### Crystals of space group C222: lattice parameter c and band gap

Listed here are 10 crystals of space group C222 together with their lattice parameter c and band gap. The values come from PBEsol calculations run in ABINIT. Mean atomic masses are derived from the formulas and are not outputs of the calculations.

| crystal | c (Å) | mean atomic mass (u) | band gap (eV) |
|---|---|---|---|
| SiC2O6 | 4.99 | 16.46 | 6.6 |
| Ca2YTaF12 | 5.19 | 36.12 | 4.6 |
| Si2CO6 | 5.25 | 18.24 | 6.0 |
| Sr2YTaF12 | 5.38 | 42.07 | 4.6 |
| Ba2YTaF12 | 5.59 | 48.28 | 4.8 |
| HfSi2O6 | 5.97 | 36.74 | 5.0 |
| TiV2Si6 | 6.38 | 35.36 | 0.0 |
| TiMo2Si6 | 6.45 | 45.36 | 0.0 |
| TiTa2Si6 | 6.55 | 64.25 | 0.0 |
| TiNb2Si6 | 6.56 | 44.69 | 0.0 |

As a rule, the lattice parameter c is smaller where the band gap is larger, though the trend is not strict. For HfSi2O6 and Ca2YTaF12, the relation is reversed. The band gap of HfSi2O6 is larger (5.0 eV against 4.6 eV), but its lattice parameter c is larger (5.97 Å against 5.19 Å). On average, the lattice parameter c is 6.48 Å for the 4 crystals that contain titanium, and 5.39 Å for the rest. Replacing one element by the next in its group moves the lattice parameter c up at some steps and down at others (TiV2Si6 6.38 Å, TiNb2Si6 6.56 Å, TiTa2Si6 6.55 Å). At 6.56 Å, the lattice parameter c of TiNb2Si6 is the largest in the set. At the other end is SiC2O6, with 4.99 Å.